### Table of band gaps: crystals of space group Cmm2

The table lists the band gaps of 6 crystals of space group Cmm2, calculated with PBEsol0 in VASP. The crystal structures were relaxed beforehand with r2SCAN. The mean atomic mass follows directly from the formula.

```json
[
  {"crystal": "Sc3Al3Ga2P8", "mean atomic mass (u)": 38, "band gap (eV)": 2.28},
  {"crystal": "Sc3Al3Ga2As8", "mean atomic mass (u)": 60, "band gap (eV)": 2.00},
  {"crystal": "Sc3Al3Ga2N8", "mean atomic mass (u)": 29, "band gap (eV)": 4.51},
  {"crystal": "V2MoO8", "mean atomic mass (u)": 30, "band gap (eV)": 2.73},
  {"crystal": "Ta2MoO8", "mean atomic mass (u)": 53, "band gap (eV)": 3.16},
  {"crystal": "Nb2MoO8", "mean atomic mass (u)": 37, "band gap (eV)": 3.19}
]
```

The largest band gap belongs to Sc3Al3Ga2N8 (4.51 eV), the smallest to Sc3Al3Ga2As8 (2.00 eV). The band gap mostly falls as the mean atomic mass rises: a higher mean atomic mass tends to come with a smaller band gap. Ta2MoO8 goes against this: its mean atomic mass is higher than that of Sc3Al3Ga2P8 (53 u against 38 u), yet its band gap is larger (3.16 eV against 2.28 eV). Replacing one element by the next in its group lowers the band gap each time: Sc3Al3Ga2N8 4.51 eV, Sc3Al3Ga2P8 2.28 eV, Sc3Al3Ga2As8 2.00 eV.